This table holds distance to the site's neighbours and density of states near the Fermi level for 9 manganese-doped crystals, all calculated in the unnamed plane-wave code at the PBEsol level.

| crystal | crystal structure | defect | mean distance to neighbours (Å) | DOS within 0.4 eV of the Fermi level (states/eV per atom) |
|---|---|---|---|---|
| NiPt3 | Cu3Au type | Mn-doped, cell of 32 atoms | 2.7110 | 1.396 |
| Ti | P6/mmm | Mn-doped, cell of 36 atoms | 2.7748 | 1.200 |
| Zr2Fe | I4/mcm | Mn-doped, cell of 24 atoms | 2.7099 | 1.115 |
| LaNi5 | P6/mmm | Mn-doped, cell of 36 atoms | 2.4335 | 1.062 |
| CrP | Pnma | Mn-doped, cell of 32 atoms | 2.3089 | 0.879 |
| WMo2 | C2/m | Mn-doped, cell of 36 atoms | 2.6996 | 0.622 |
| CuAsS | Pnma | Mn-doped, cell of 24 atoms | 2.3261 | 0.215 |
| CrWSi4 | C2/m | Mn-doped, cell of 36 atoms | 2.5291 | 0.201 |
| Nb2W2CN3 | Pm | Mn-doped, cell of 24 atoms | 2.2361 | 0.198 |

At the top of the distance to the site's neighbours range is Mn-doped Ti with 2.7748 Å. At the bottom is Mn-doped Nb2W2CN3 with 2.2361 Å. Crystals with a larger distance to the site's neighbours mostly have a higher density of states near the Fermi level as well. Mn-doped CrWSi4 and Mn-doped CrP go against this tendency. Mn-doped CrWSi4 has the larger distance to the site's neighbours (2.5291 Å against 2.3089 Å), yet its density of states near the Fermi level is lower: 0.201 states/eV per atom against 0.879 states/eV per atom. Comparing Mn-doped WMo2 with Mn-doped LaNi5 gives a further exception. With 2.6996 Å, the distance to the site's neighbours of Mn-doped WMo2 is larger than the 2.4335 Å of Mn-doped LaNi5, but the density of states near the Fermi level of Mn-doped WMo2 is lower: 0.622 states/eV per atom versus 1.062 states/eV per atom.